**Calculated band gap, effective electron mass, mean nearest-neighbour distance and density of crystals of two elements**

Here we have 7 crystals of two elements. For each one, the band gap, effective electron mass, mean nearest-neighbour distance and density were calculated with PBE+D3(BJ) in VASP 6.6.1.

```
crystal           band gap (eV)  electron mass (mₑ)  mean nearest-neighbour distance (Å)  density (g/cm³)
BeCl2 (Ibam)              6.544               0.663                               2.0263              2.0
ZnCl2 (R-3m)              4.206               0.371                               2.4690              3.5
TiCl4 (C2/c)              2.337               4.852                               2.2554              2.6
CdI2 (CdI2 type)          2.273               0.452                               3.0006              5.7
As2S3 (Pnma)              1.105               0.362                               2.3163              3.9
SnO2 (rutile)             0.788               0.172                               2.0777              6.7
PdBr2 (C2/c)              0.493               0.588                               2.4530              5.5
```

BeCl2 has the largest band gap here, 6.544 eV. PdBr2 has the smallest, 0.493 eV. The band gap and the density tend to go opposite ways. A larger band gap usually comes with a lower density. There can be exceptions. Compare ZnCl2 with TiCl4. The band gap is 4.206 eV for ZnCl2 and 2.337 eV for TiCl4. The density is 3.5 g/cm³ for ZnCl2 and 2.6 g/cm³ for TiCl4. So here the trend breaks, since the density of ZnCl2 is higher. Look at the 3 crystals that contain chlorine. On average their band gap is 4.362 eV. For the rest it is 1.165 eV. Band gaps calculated with PBE+D3(BJ) are usually smaller than measured ones.